Crystals of space group P4/mmm that contain nitrogen, calculated density, lattice parameter a and formation energy

For 12 crystals of space group P4/mmm that contain nitrogen, the density, lattice parameter a and formation energy given below were calculated with rSCAN, using VASP 6.6.1.

| crystal | density (g/cm³) | a (Å) | formation energy (eV/atom) |
|---|---|---|---|
| YScN2 | 5.1 | 3.34 | -2.0368 |
| TaPbNO2 | 10.8 | 4.02 | -1.7748 |
| ScAlN2 | 4.1 | 3.04 | -1.6682 |
| NbPbNO2 | 8.6 | 4.02 | -1.6512 |
| VPbNO2 | 8.8 | 3.84 | -1.3614 |
| YAlN2 | 5.0 | 3.25 | -1.2555 |
| ScGaN2 | 5.6 | 3.10 | -1.1233 |
| YInN2 | 7.0 | 3.39 | -0.9503 |
| YGaN2 | 6.2 | 3.30 | -0.8449 |
| PbSbNO2 | 9.4 | 4.04 | -0.6946 |
| Li2PbAsN | 6.4 | 4.13 | -0.1181 |
| ScBN2 | 3.7 | 2.98 | -0.0313 |

- The lattice parameter a is largest for Li2PbAsN, at 4.13 Å, and smallest for ScBN2, at 2.98 Å.
- A higher density tends to accompany a larger lattice parameter a, though not in every case.
- Although VPbNO2 has a higher density than Li2PbAsN (8.8 g/cm³ and 6.4 g/cm³), its lattice parameter a of 3.84 Å is smaller than the 4.13 Å of Li2PbAsN.
- The mean lattice parameter a is 4.01 Å for the 5 crystals that contain lead and 3.20 Å for the rest.
- Moving one element down its group gives the series ScBN2 2.98 Å, ScAlN2 3.04 Å, ScGaN2 3.10 Å, along which the lattice parameter a rises throughout.